### Point defects in crystals that contain zirconium: change in volume per atom and density of states near the Fermi level

Listed below are 10 point defects in crystals that contain zirconium with their change in volume per atom and density of states near the Fermi level, as calculated with PBEsol in VASP.

```
crystal     crystal structure                      defect  change in volume (%)  DOS within 0.4 eV of the Fermi level (states/eV per atom)
ZrCo2             cubic Laves                      25% Mo                  9.47                                                       1.09
Zr2V3Fe                  R-3m                      25% Sc                 -0.46                                                       1.07
Zr3O                   P6_322   N-doped, cell of 24 atoms                  0.22                                                       0.71
Zr2Ti3N5               I4/mmm                       10% C                  0.85                                                       0.39
ZrWN2                   P-6m2   C-doped, cell of 32 atoms                  0.31                                                       0.37
Zr3TaAl2C2               P3m1   N-doped, cell of 32 atoms                 -0.77                                                       0.36
Zr2TiN3                 P-3m1  Hf-doped, cell of 24 atoms                  1.67                                                       0.34
ZrTaCN                 P4/mmm   O-doped, cell of 32 atoms                  0.25                                                       0.33
ZrHf4N5                  R-3m   H-doped, cell of 30 atoms                 -0.06                                                       0.30
Zr2Ti2C3N                 R3m                      25% Nb                  1.08                                                       0.25
```

- The density of states near the Fermi level ranged from 0.25 states/eV per atom for Zr2Ti2C3N with 25% Nb to 1.09 states/eV per atom for ZrCo2 with 25% Mo.
- Sorting the crystals by change in volume per atom left their values of density of states near the Fermi level without any clear pattern.
- Taken separately, the 6 crystals that contain nitrogen averaged 0.33 states/eV per atom in density of states near the Fermi level, while the others averaged 0.81 states/eV per atom.